# Layer spacing and mean nearest-neighbour distance across sheets that contain tin

For 7 sheets that contain tin, layer spacing and mean nearest-neighbour distance were calculated with rVV10, using the unnamed code. The results are tabulated below.

```
crystal      form  layer spacing (Å)  mean nearest-neighbour distance (Å)
CuSnO2   3 layers              4.374                                 2.04
SnPbO2   2 layers              5.079                                 2.27
SnPb3O4  2 layers              5.105                                 2.29
SnS      3 layers              5.757                                 2.66
PbSnS2   3 layers              5.922                                 2.67
SnSe     3 layers              5.935                                 2.79
SnTe     3 layers              6.385                                 2.99
```

The largest mean nearest-neighbour distance in the table belongs to SnTe (2.99 Å), the smallest to CuSnO2 (2.04 Å). Every crystal holds the same rank in mean nearest-neighbour distance as in layer spacing.